For 7 crystals that contain sulfur, the effective hole mass, effective electron mass and minimum direct gap were calculated with rVV10 using Quantum ESPRESSO. The results are given below. All structures were relaxed with PBE+D3(BJ) before these calculations. The column of mean atomic mass follows from composition alone.

| crystal | structure | hole mass (mₑ) | electron mass (mₑ) | mean atomic mass (u) | minimum direct gap (eV) |
|---|---|---|---|---|---|
| HfSnS4 | P3m1 | 0.86 | 0.55 | 71 | 1.528 |
| ZrSnS4 | P3m1 | 0.84 | 0.61 | 56 | 1.466 |
| MoS2 | P6_3/mmc | 0.71 | 0.57 | 53 | 1.711 |
| HfPtS4 | P2/m | 0.57 | 0.43 | 84 | 0.923 |
| Al4Se3S | P3m1 | 0.44 | 0.48 | 47 | 2.151 |
| GaInS2 | R3m | 0.26 | 0.14 | 62 | 0.804 |
| In4Se3S | P3m1 | 0.12 | 0.07 | 91 | 0.340 |

The effective electron mass and the effective hole mass generally rise together across the table. ZrSnS4 and HfSnS4 run against this tendency: ZrSnS4 has the larger effective electron mass (0.61 mₑ against 0.55 mₑ), yet its effective hole mass is smaller (0.84 mₑ against 0.86 mₑ). At 0.61 mₑ, the effective electron mass of ZrSnS4 is the largest in the set. That of In4Se3S, 0.07 mₑ, is the smallest.